For 11 crystals that contain nickel, we calculated the density of states near the Fermi level, degree of spin polarisation near the Fermi level and net spin moment per atom with HSE06, using the unnamed plane-wave code. The results are collected in the table below. The geometries used throughout were relaxed beforehand with PBEsol, a different method from the one used for the properties. The mean atomic mass is not produced by the calculations but is fixed by the formula.

\begin{tabular}{lrrrrr}
\hline
crystal & structure & DOS within 0.2 eV of the Fermi level (states/eV per atom) & degree of spin polarisation (\%) & net moment per atom (μB) & mean atomic mass (u) \\
\hline
MnNi & CsCl type & 0.124 & 99.99 & 2.500 & 56.82 \\
FeNi3 & Cu3Au type & 0.230 & 3.09 & 1.507 & 57.98 \\
MnNiSi & P6\_3/mmc & 0.263 & 33.29 & 1.284 & 47.24 \\
MnInNiRh & Pmmm & 0.202 & 4.17 & 1.233 & 82.84 \\
MnGaNiRh & Pmmm & 0.190 & 4.91 & 1.226 & 71.57 \\
Co3Ni4Cu & P2/m & 0.255 & 15.83 & 1.110 & 59.39 \\
AlCo3Ni4 & P2/m & 0.271 & 15.83 & 1.048 & 54.82 \\
Mn2NiS4 & C2/m & 0.354 & 14.95 & 1.011 & 42.40 \\
InNi3 & P6\_3/mmc & 0.373 & 31.45 & 0.400 & 72.72 \\
CaCoNiGe2 & I-4m2 & 0.381 & 1.81 & 0.280 & 60.59 \\
NbNiGe2 & P4/nmm & 0.290 & 18.13 & 0.177 & 74.21 \\
\hline
\end{tabular}

The degree of spin polarisation near the Fermi level ranges from 1.81 % for CaCoNiGe2 to 99.99 % for MnNi. Knowing the mean atomic mass of a crystal in this set says little about its degree of spin polarisation near the Fermi level.